The volume per atom, formation energy, Young's modulus and bulk modulus of crystals that contain selenium

Listed are 8 crystals that contain selenium with their volume per atom, formation energy, Young's modulus and bulk modulus, each calculated with MACE-MPA-0 in MACE.

| crystal | volume per atom (Å³) | formation energy (eV/atom) | Young's modulus (GPa) | bulk modulus (GPa) |
|---|---|---|---|---|
| Cd2TeSe (P-4m2) | 33.347 | −0.5481 | 34.0 | 36.0 |
| Pb4TeSe2S (I4/mmm) | 30.959 | −0.5083 | 52.7 | 42.6 |
| ZnCd2HgSe4 (Pm) | 28.670 | −0.5400 | 40.5 | 43.0 |
| K2Pt4Se3S3 (Cm) | 25.100 | −0.6677 | 36.9 | 28.6 |
| Ca2MgSe3 (Immm) | 24.800 | −1.7422 | 80.6 | 51.2 |
| Li2GeSe3 (Cm) | 24.672 | −0.7030 | 22.6 | 20.2 |
| Ga2SiSe (I-42d) | 23.588 | −0.2099 | 60.6 | 53.8 |
| Cu4SeSO10 (Cm) | 12.958 | −0.8967 | 48.6 | 62.2 |

The Young's modulus ranges from 22.6 GPa for Li2GeSe3 to 80.6 GPa for Ca2MgSe3. The Young's modulus and the bulk modulus tend to increase together across the table. The tendency does not hold for Ca2MgSe3 and Cu4SeSO10: the Young's modulus of Ca2MgSe3 is higher (80.6 GPa against 48.6 GPa), but its bulk modulus, 51.2 GPa, is lower than that of Cu4SeSO10, 62.2 GPa.